# Calculated mean nearest-neighbour distance, density and band gap of crystals that contain hafnium

For this exercise, the mean nearest-neighbour distance, density and band gap of 8 crystals that contain hafnium were calculated with r2SCAN+D3(BJ), using VASP, and collected in the table below. Only the mean atomic mass was independent of the calculations, being fixed by the formula of each crystal.

```
crystal              mean nearest-neighbour distance (Å)  mean atomic mass (u)  density (g/cm³)  band gap (eV)
ZrHf2S6 (P-31m)                                    2.538                    71             5.29           1.28
Hf2TeSe2S (Pm)                                     2.631                   112             7.15           0.27
HfPtSe4 (C2/m)                                     2.564                   115             8.06           0.18
HfTeS (C2/m)                                       2.643                   113             6.98           0.00
Hf3Ta2Te2Se8 (P3m1)                                2.661                   119             7.97           0.00
HfTaSnSe6 (P3m1)                                   2.653                   106             7.19           0.00
ZrHfTaS6 (Cm)                                      2.494                    71             5.58           0.00
ZrHfSnTe6 (P3m1)                                   2.908                   128             6.75           0.00
```

As a rule, though not without exceptions, the crystals with the higher mean atomic mass were also those with the larger mean nearest-neighbour distance. Comparing HfPtSe4 with HfTaSnSe6 gave a counterexample. The mean atomic mass of HfPtSe4, 115 u, was higher than that of HfTaSnSe6, 106 u, whereas its mean nearest-neighbour distance, 2.564 Å, was smaller than the 2.653 Å found for HfTaSnSe6. At one end of the range stood ZrHfSnTe6, with a mean nearest-neighbour distance of 2.908 Å, the largest mean nearest-neighbour distance in the table. At the other end stood ZrHfTaS6, with 2.494 Å.